### Calculated minimum direct gap and mean nearest-neighbour distance of crystals of space group Pm

This table gives calculated values of the minimum direct gap and mean nearest-neighbour distance for 17 crystals of space group Pm. The calculations were carried out with LDA in VASP. The mean atomic mass is not a result of the calculations. It follows directly from the chemical formula.

| crystal | minimum direct gap (eV) | mean atomic mass (u) | mean nearest-neighbour distance (Å) |
|---|---|---|---|
| AlGaAsP | 1.298 | 51 | 2.3673 |
| MgZn2CdO4 | 0.712 | 41 | 1.9703 |
| MgZn3Se3S | 1.548 | 61 | 2.3892 |
| Si3Ge3N8 | 3.518 | 30 | 1.7608 |
| Cd8Se3S5 | 0.686 | 81 | 2.5187 |
| YAlGa2P4 | 1.125 | 47 | 2.3702 |
| GaIn5P6 | 0.616 | 69 | 2.4607 |
| Ga4Se3S | 0.945 | 68 | 2.3885 |
| Mg3Cd5O8 | 0.292 | 48 | 2.0545 |
| BaZr2PbO6 | 3.431 | 62 | 2.1489 |
| Sn4TeSeS2 | 0.626 | 93 | 2.6779 |
| Ga3AlN4 | 2.604 | 37 | 1.9043 |
| HfSi2N4 | 2.537 | 42 | 1.7685 |
| GaInAsP | 0.403 | 73 | 2.4069 |
| Zn5Hg3S8 | 0.695 | 74 | 2.3352 |
| Hf3Ge3N8 | 1.560 | 62 | 1.8923 |
| CaCdSn2O4 | 1.392 | 57 | 2.1241 |

The largest mean nearest-neighbour distance in the table belongs to Sn4TeSeS2 (2.6779 Å), while Si3Ge3N8 has the smallest (1.7608 Å). A larger mean nearest-neighbour distance usually goes together with a higher mean atomic mass in this table. A case that does not fit is that of YAlGa2P4 and Hf3Ge3N8. The mean nearest-neighbour distance is 2.3702 Å for YAlGa2P4 and 1.8923 Å for Hf3Ge3N8, and the mean atomic mass is 47 u and 62 u, so the crystal with the larger mean nearest-neighbour distance here has the lower mean atomic mass. The same kind of departure appears when MgZn3Se3S is compared with Zn5Hg3S8. At 2.3892 Å, the mean nearest-neighbour distance of MgZn3Se3S is larger than that of Zn5Hg3S8, which is 2.3352 Å, but the mean atomic mass of MgZn3Se3S, at 61 u, is lower than the value of 74 u for Zn5Hg3S8. A similar mean nearest-neighbour distance does not guarantee a similar mean atomic mass. For YAlGa2P4 the two values are 2.3702 Å and 47 u, and for Zn5Hg3S8 they are 2.3352 Å and 74 u.